### The minimum direct gap, ionisation energy and electron affinity of films with (110) faces from calculation

Each of the 9 films with (110) faces in the table has been treated with PBE+D3(BJ) in SIESTA, and the minimum direct gap, ionisation energy and electron affinity given there are the results of these calculations.

| crystal | crystal structure | film | minimum direct gap (eV) | ionisation energy (eV) | electron affinity (eV) |
|---|---|---|---|---|---|
| Rb2KCl3(110) | – | 8 Å, Rb at the surface | 4.7 | 5.0 | 0.3 |
| KCl(110) | – | 8 Å, K at the surface | 4.5 | 5.3 | 0.7 |
| Li2O(110) | antifluorite | 14.7 Å | 3.8 | 4.9 | 1.0 |
| KNa2Cl3(110) | – | 8 Å, Na at the surface | 3.5 | 5.8 | 2.3 |
| AlP(110) | zinc blende | 3.9 Å | 2.4 | 5.9 | 3.7 |
| SnC(110) | zinc blende | 7.1 Å, H-capped | 2.2 | 4.6 | 2.4 |
| CaGeN2(110) | I-42d | 3.8 Å | 1.5 | 4.1 | 2.6 |
| InP(110) | zinc blende | 8.3 Å | 1.4 | 5.1 | 3.7 |
| Ba2AgSb(110) | Heusler | 11.8 Å | 0.5 | 2.3 | 2.1 |

A larger electron affinity generally goes along with a smaller minimum direct gap in this table. A comparison of AlP(110) with Ba2AgSb(110) runs the other way. With 3.7 eV against 2.1 eV, the electron affinity of AlP(110) is larger, while its minimum direct gap, 2.4 eV against 0.5 eV, is larger. Of the crystals listed, Rb2KCl3(110) has the largest minimum direct gap, at 4.7 eV, and Ba2AgSb(110) the smallest, at 0.5 eV.